## Calculated band gaps for crystals of three elements

This page collects the calculated band gaps of 11 crystals of three elements, obtained with PBE+D3(BJ) in Quantum ESPRESSO 7.5. All crystal structures had been relaxed with another method, PBEsol, before these runs. The mean atomic mass column is derived from the formula, not computed. The PBE+D3(BJ) band gaps should be read as underestimates, since they are usually smaller than measured.

```
crystal    structure  mean atomic mass (u)  band gap (eV)
Ag3Au3Sb2        R3m                144.75            0.0
CdPbSe2       Pmn2_1                119.39            0.7
GaInSb2        P-4m2                107.02            0.0
GaAlSb2         P3m1                 85.06            0.2
Al3In2As5        R3m                 68.52            0.7
Ga2PN           P3m1                 46.11            0.0
Al2InN3       P6_3mc                 35.13            1.3
AlGa2N3       Cmc2_1                 34.74            2.7
GaAlN2           R3m                 31.18            2.7
Si2SnO6         C222                 30.10            3.4
MgZnF4        I4_1md                 27.61            4.8
```

Averaged over the 3 crystals that contain antimony, the band gap is 0.1 eV. For the others it is 2.0 eV. A larger band gap tends to go with a lower mean atomic mass. One exception is CdPbSe2 compared with Ga2PN: a larger band gap (0.7 eV against 0.0 eV), but a higher mean atomic mass (119.39 u against 46.11 u).